Computed minimum direct gap and electron affinity for a set of sheets that contain bismuth

Listed: minimum direct gap and electron affinity of 12 sheets that contain bismuth. All values were calculated with PBE+D3(BJ) in VASP 6.6.1.

```
crystal                        form  minimum direct gap (eV)  electron affinity (eV)
NaBiCl4                single layer                    3.066                   4.707
Bi4AsTe4Cl             single layer                    0.506                   4.593
Bi2Se2S                    2 layers                    0.551                   5.075
BiBr3                      2 layers                    2.833                   4.269
BiSbBr6                single layer                    2.677                   4.191
LiBiCl4                    2 layers                    3.128                   4.558
Bi2Sb4Te9                  2 layers                    0.473                   4.327
BiIO                       2 layers                    1.925                   4.682
Bi2Te2Se                   3 layers                    0.377                   4.624
Bi2Te2S                    3 layers                    0.443                   4.577
BiSbTeSe2      parallel, Se over Sb                    0.725                   4.650
Bi2Se3      turned 180°, Se over Bi                    0.588                   5.053
```

No tendency linking the electron affinity to the minimum direct gap can be made out from these values. Split by whether they contain selenium, the crystals give mean electron affinities of 4.851 eV (4 crystals) and 4.488 eV (the rest).